The band gap and surface energy shown for these 14 films that contain antimony come from PBEsol calculations run in GPAW 26.7.0.

| crystal | crystal structure | film | band gap (eV) | surface energy (J/m²) |
|---|---|---|---|---|
| Ge2BiSbTe5(010) | Cm | 6.0 Å | 0.6 | 0.147 |
| CdSnSb2(11-20) | P3m1 | 4.6 Å | 0.9 | 0.331 |
| InSb(11-20) | wurtzite | 6.9 Å | 0.7 | 0.417 |
| GaAlSb2(11-20) | R3m | 4.3 Å | 1.2 | 0.505 |
| Al2Ga3InSb6(10-10) | P31m | 19.7 Å | 0.6 | 0.522 |
| AlIn2Sb2P(010) | Imm2 | 8.8 Å | 0.4 | 0.553 |
| Ga3InSbAs3(010) | Cm | 10.4 Å | 0.6 | 0.562 |
| SrCd2SbP(11-20) | P3m1 | 9.0 Å | 0.5 | 0.574 |
| GaIn2SbAs2(100) | Imm2 | 6.5 Å | 0.3 | 0.580 |
| Al3In3SbAs3P2(10-10) | P31m | 6.2 Å | 0.8 | 0.646 |
| Al6Sb3AsP2(010) | Cm | 6.2 Å | 0.0 | 0.728 |
| Ni3Sn2Sb2(001) | C2/m | 5.1 Å | 0.0 | 0.804 |
| GaBSbAs(11-20) | R3m | 5.8 Å | 0.0 | 0.850 |
| OsSbSe(001) | P2_1/c | 11.8 Å | 0.0 | 1.327 |

Crystals with a larger band gap tend to have a lower surface energy, though not in every case. Al3In3SbAs3P2(10-10) has a larger band gap than AlIn2Sb2P(010) (0.8 eV against 0.4 eV). Its surface energy, at 0.646 J/m², is nevertheless higher than the 0.553 J/m² of AlIn2Sb2P(010). The surface energy ranges from 0.147 J/m² for Ge2BiSbTe5(010) to 1.327 J/m² for OsSbSe(001).